I have now computed work function and density of states near the Fermi level for 12 films that contain ruthenium with r2SCAN, running GPAW 26.7.0, and the results are collected in the following table. I did not relax the structures in this step. They come from an earlier relaxation with PBE.

| crystal | crystal structure | film | work function (eV) | DOS within 0.2 eV of the Fermi level (states/eV per atom) |
|---|---|---|---|---|
| BaRu2As2(101) | I4/mmm | 7.9 Å | 4.17 | 0.812 |
| LiGa2Ru(110) | Heusler | 10.7 Å | 4.27 | 0.441 |
| Al10Cu3Ru2(101) | – | 10 Å, Ru at the surface | 4.68 | 0.353 |
| PtRu(0001) | – | 9 Å, Pt at the surface | 5.43 | 0.938 |
| NiRuSi4(100) | C2/m | 18.8 Å | 5.13 | 0.296 |
| TaAlRu2(110) | – | 8 Å, Ta at the surface | 5.03 | 0.691 |
| Ni2RuSi6(100) | I4/mmm | 7.8 Å | 4.84 | 0.397 |
| NiRu(101) | – | 8 Å, Ni at the surface | 5.15 | 1.315 |
| AlCu2Ru2(001) | – | 7 Å, Cu at the surface | 4.72 | 1.048 |
| LaRuSi3(100) | I4mm | 8.5 Å | 3.97 | 0.423 |
| AlRu(110) | – | 8 Å, Al at the surface | 4.73 | 0.823 |
| NiAgRu2(101) | – | 8 Å, Ag at the surface | 4.51 | 1.270 |

I looked for a trend between work function and density of states near the Fermi level but found none that is clear in these data. The 3 crystals that contain silicon have a mean density of states near the Fermi level of 0.372 states/eV per atom, while the others average 0.855 states/eV per atom.